Calculations with PBEsol in Quantum ESPRESSO supplied the work function and surface energy shown below for 15 films with (100) faces that contain platinum.

| crystal | crystal structure | film | work function (eV) | surface energy (J/m²) |
|---|---|---|---|---|
| FeCoPt(100) | Imm2 | 3.9 Å | 4.799 | 2.489 |
| Pt2SiGe(100) | Pmn2_1 | 5.5 Å | 4.856 | 1.535 |
| Cu2Pt(100) | I4/mmm | 5.5 Å | 5.318 | 2.015 |
| Co2PtIr(100) | I-4m2 | 3.7 Å | 5.201 | 2.671 |
| TiPtSi2(100) | Pmn2_1 | 8.1 Å | 4.460 | 1.313 |
| Al4Ni3Pt(100) | Cmmm | 14.6 Å | 4.361 | 2.340 |
| Fe3Ni2Pt(100) | Pmma | 5.5 Å | 4.927 | 2.647 |
| PtIrSi2(100) | Pmn2_1 | 3.5 Å | 4.701 | 1.695 |
| BaPtSi3(100) | I4mm | 8.8 Å | 3.725 | 0.978 |
| Pt2SiSn(100) | Pmn2_1 | 3.6 Å | 4.350 | 1.101 |
| YPt(100) | Pnma | 10.4 Å | 2.585 | 1.476 |
| Sr2CdPt2(100) | Immm | 4.5 Å | 3.066 | 0.776 |
| PtRu(100) | Pmn2_1 | 6.8 Å | 5.018 | 2.887 |
| NiPtMo(100) | Imm2 | 4.0 Å | 4.954 | 2.747 |
| ZrPtGe2(100) | Pmn2_1 | 6.1 Å | 4.420 | 1.336 |

On the whole, the work function is larger where the surface energy is higher. Compared with Pt2SiGe(100), Al4Ni3Pt(100) has the higher surface energy (2.340 J/m² against 1.535 J/m²) and yet the smaller work function (4.361 eV against 4.856 eV). The work function is largest for Cu2Pt(100) and smallest for YPt(100), the two values being 5.318 eV and 2.585 eV.